We calculated the density of states near the Fermi level and work function of 18 films that contain silicon with optB88-vdW, using VASP 6.6.1, and collect the results here. The crystal structures were relaxed beforehand with PBEsol.

| crystal | crystal structure | film | DOS within 0.2 eV of the Fermi level (states/eV per atom) | work function (eV) |
|---|---|---|---|---|
| PtSi(010) | Pnma | 7.2 Å | 0.38 | 5.116 |
| Co3Si(0001) | P6_3/mmc | 3.9 Å | 2.24 | 5.114 |
| PtIrSi2(010) | P2_1/m | 7.1 Å | 0.46 | 5.106 |
| CoRuSi2(110) | P4/mmm | 6.1 Å | 0.41 | 5.072 |
| PtIrSiGe(100) | Pmn2_1 | 5.4 Å | 0.42 | 5.016 |
| SiGePbC(11-20) | P3m1 | 5.7 Å | 0.40 | 5.012 |
| Rh3Si2(0001) | P-3m1 | 15.1 Å | 0.45 | 4.957 |
| NiPtSiGe(110) | P4mm | 9.4 Å | 0.25 | 4.939 |
| Ni2SiGe(010) | Pmc2_1 | 16.9 Å | 0.42 | 4.643 |
| NiSi(001) | Pnma | 11.0 Å | 0.39 | 4.623 |
| W3Si5Ge(010) | Fmm2 | 20.5 Å | 0.37 | 4.555 |
| TaSiGe(0001) | P3_212 | 11.1 Å | 0.68 | 4.479 |
| HfNiSi2(100) | Pmn2_1 | 7.7 Å | 0.38 | 4.340 |
| LaRu3SiSb(11-20) | P-6m2 | 11.5 Å | 0.83 | 4.271 |
| TiSiGe(110) | F222 | 8.4 Å | 0.57 | 4.248 |
| TiSi2(100) | Fddd | 6.0 Å | 0.72 | 4.206 |
| HfTiSi2(100) | Pmn2_1 | 5.5 Å | 0.54 | 4.179 |
| BaSi2(11-20) | P6/mmm | 10.2 Å | 0.32 | 3.267 |

We see no clear trend linking the density of states near the Fermi level to the work function in this set. In this table, PtSi(010) has the largest work function, at 5.116 eV, and BaSi2(11-20) the smallest, at 3.267 eV. The 4 crystals that contain platinum have a mean work function of 5.044 eV, and the others one of 4.498 eV.